Computed density of states near the Fermi level, mean nearest-neighbour distance, work function and surface energy of films with (110) faces

Below are 10 films with (110) faces. Their density of states near the Fermi level, mean nearest-neighbour distance, work function and surface energy come from r2SCAN calculations carried out in the unnamed plane-wave code.

| crystal | crystal structure | film | DOS within 0.2 eV of the Fermi level (states/eV per atom) | mean nearest-neighbour distance (Å) | work function (eV) | surface energy (J/m²) |
|---|---|---|---|---|---|---|
| FeSi(110) | CsCl type | 5.8 Å | 0.6 | 2.3450 | 4.93 | 2.04 |
| Li(110) | fcc | 7.6 Å | 0.4 | 3.0737 | 2.95 | 0.53 |
| V2In(110) | I4/mmm | 11.2 Å | 0.9 | 2.5177 | 4.53 | 1.97 |
| NiCuAgSn(110) | F-43m | 4.4 Å | 0.6 | 2.5820 | 4.21 | 0.94 |
| Ru(110) | fcc | 4.0 Å | 1.5 | 2.4939 | 4.36 | 2.96 |
| InSn(110) | P4/mmm | 4.7 Å | 0.6 | 3.2630 | 4.43 | 0.48 |
| Al2NiCu(110) | P4/mmm | 10.2 Å | 0.3 | 2.4658 | 4.72 | 1.48 |
| ThSi2(110) | I4_1/amd | 5.8 Å | 0.5 | 2.6031 | 3.66 | 0.99 |
| AlNiCu2(110) | F-43m | 10.1 Å | 0.5 | 2.4333 | 4.88 | 1.78 |
| NbC(110) | rock salt | 7.9 Å | 0.4 | 2.1469 | 3.70 | 3.26 |

InSn(110) has the largest mean nearest-neighbour distance in the table, 3.2630 Å, and NbC(110) the smallest, 2.1469 Å. Comparing any two crystals, the one with the larger mean nearest-neighbour distance usually has the lower surface energy. V2In(110) and Al2NiCu(110) go against this tendency: V2In(110) has the larger mean nearest-neighbour distance (2.5177 Å against 2.4658 Å), yet its surface energy, 1.97 J/m², is higher than that of Al2NiCu(110), 1.48 J/m². Ru(110) and Al2NiCu(110) have nearly the same mean nearest-neighbour distance, 2.4939 Å and 2.4658 Å, but clearly different surface energies, 2.96 J/m² and 1.48 J/m².